Calculations with PBEsol in FLEUR MaX-R8.1 were made for 18 crystals that contain tin, and the densities of states near the Fermi level obtained from them are listed below. The mean atomic mass was not a result of the calculations. It followed directly from the formula.

\begin{tabular}{lrrr}
\hline
crystal & structure & mean atomic mass (u) & DOS within 0.2 eV of the Fermi level (states/eV per atom) \\
\hline
AlFe2Sn & Heusler & 64 & 1.084 \\
Ni4CuAgSn2 & R3m & 80 & 0.542 \\
CuAg2Sn & Pmn2\_1 & 99 & 0.257 \\
CoNiSn4 & P4/mmm & 99 & 0.384 \\
NiCu2Sn & Pm & 76 & 0.448 \\
In2Au3Pd2Sn3 & P2/m & 139 & 0.404 \\
CdAg2Sn & Heusler & 112 & 0.312 \\
Cu3Sn2Bi3 & Pmm2 & 132 & 0.399 \\
SnPbPF & Amm2 & 94 & 0.254 \\
Al5Sn2 & I4/mmm & 53 & 0.440 \\
Rh3Sn2S2 & R-3m & 87 & 0.571 \\
InAuPd2Sn2 & P-3m1 & 127 & 0.371 \\
HoOs2Sn2 & I4/mmm & 157 & 4.231 \\
Co3Sn2 & R-3m & 83 & 1.192 \\
Ge2SnPb2C & I-4m2 & 115 & 0.288 \\
BaSn3 & P6\_3/mmc & 123 & 0.423 \\
CoNiSn2 & Pnnm & 89 & 0.586 \\
CeHgSn & P6\_3mc & 153 & 2.484 \\
\hline
\end{tabular}

Of all the crystals listed, HoOs2Sn2 had the highest density of states near the Fermi level and SnPbPF the lowest. Between the mean atomic mass and the density of states near the Fermi level, no clear relation could be made out for these crystals.